The table lists the minimum direct gaps of 12 crystals of four elements, calculated with PBEsol in GPAW. The mean atomic mass was not a result of the calculations. It followed directly from the formula. It was not shown by calculations of this kind that all of these crystals can be made, and some exist only on paper.

<table>
<tr><th>crystal</th><th>mean atomic mass (u)</th><th>minimum direct gap (eV)</th></tr>
<tr><td>LiSiBO4 (I-4)</td><td>15.69</td><td>7.008</td></tr>
<tr><td>NaSeCN (R3m)</td><td>31.99</td><td>3.340</td></tr>
<tr><td>LuScAl2O6 (P4/mmm)</td><td>36.99</td><td>2.555</td></tr>
<tr><td>LuSc2AlO6 (P-6m2)</td><td>38.79</td><td>3.572</td></tr>
<tr><td>Zn2AlCuS4 (I-42m)</td><td>43.69</td><td>1.685</td></tr>
<tr><td>YSc2InN4 (Pmmm)</td><td>43.71</td><td>0.696</td></tr>
<tr><td>K2Na2I2O (I4/mmm)</td><td>56.28</td><td>1.435</td></tr>
<tr><td>MgHf2CdO6 (R3)</td><td>58.97</td><td>3.697</td></tr>
<tr><td>CsKSn2Cl6 (P4/mmm)</td><td>62.21</td><td>0.515</td></tr>
<tr><td>AlCuTeS (I2_12_12_1)</td><td>62.55</td><td>0.707</td></tr>
<tr><td>Rb2SI3Cl3 (R3m)</td><td>76.67</td><td>1.226</td></tr>
<tr><td>Cs2GeSnI6 (P4/m)</td><td>121.86</td><td>0.154</td></tr>
</table>

The calculated minimum direct gap was largest for LiSiBO4 (7.008 eV) and smallest for Cs2GeSnI6 (0.154 eV). Crystals with a higher mean atomic mass mostly had a smaller minimum direct gap.

MgHf2CdO6 was an exception when compared with LuScAl2O6. Its mean atomic mass was higher, 58.97 u against 36.99 u, and yet its minimum direct gap was larger, 3.697 eV against 2.555 eV. The 5 crystals that contain oxygen had a mean minimum direct gap of 3.653 eV, the others one of 1.189 eV.